# How crystals that contain niobium compare in maximum zone-centre phonon frequency without LO shift, bulk modulus and minimum optical phonon frequency

Calculations with PET-OMat-S in UPET supply the maximum zone-centre phonon frequency without LO shift, bulk modulus and minimum optical phonon frequency of 16 crystals that contain niobium, which the following table sets side by side. One column, the mean atomic mass, stands apart: the formula determines it, not the calculations.

```
crystal              max. phonon at Γ, no LO shift (cm⁻¹)  bulk modulus (GPa)  min. optical phonon at Γ (cm⁻¹)  mean atomic mass (u)
TiNbN2 (P2/m)                                      571.79              269.72                           -85.88                  42.2
TaNb3Co8 (R3m)                                     355.84              206.67                            20.89                  77.6
Ta2Nb2WC5 (Imm2)                                   630.96              315.27                            52.40                  79.2
TaNbAl12W2 (Pmmm)                                  369.34              131.24                            76.92                  60.3
Nb2InCoS2 (Pm)                                     378.81              134.07                            88.62                  70.6
TiNbAl3NiRu4 (Amm2)                                328.85              195.31                            89.20                  68.5
Nb6ZnNi (Pm-3)                                     261.32              159.73                            90.86                  85.2
HfTi2NbO8 (Cmm2)                                   730.06              203.27                           103.09                  41.3
Nb3Co (Pm-3n)                                      303.97              182.10                           120.52                  84.4
Zr2HfNbSi4 (Pm)                                    404.27              152.31                           126.84                  70.8
NbNiPt (Imm2)                                      201.85              215.91                           129.47                 115.6
ZrNbN2 (P-3m1)                                     445.22              247.35                           134.35                  53.0
ZrTi2NbSi6Ge2 (C2)                                 380.66              132.24                           139.10                  49.5
TiNb2CN2 (P-6m2)                                   650.21              272.86                           144.86                  45.6
NbSiC2 (R3m)                                       701.57              184.48                           150.14                  36.3
NbSi2C3 (I-4m2)                                    765.12              190.97                           167.86                  30.9
```

Sort the crystals by mean atomic mass, and their maximum zone-centre phonon frequencies without LO shift mostly run the other way. The trend does not hold for Ta2Nb2WC5 and TaNbAl12W2. The mean atomic mass of Ta2Nb2WC5 (79.2 u) exceeds that of TaNbAl12W2 (60.3 u), while the maximum zone-centre phonon frequency without LO shift of Ta2Nb2WC5 (630.96 cm⁻¹) is higher than the 369.34 cm⁻¹ of TaNbAl12W2.

The phonon table follows a common convention: it writes imaginary frequencies as negative values. Any such value signals that the structure is not stable as it stands.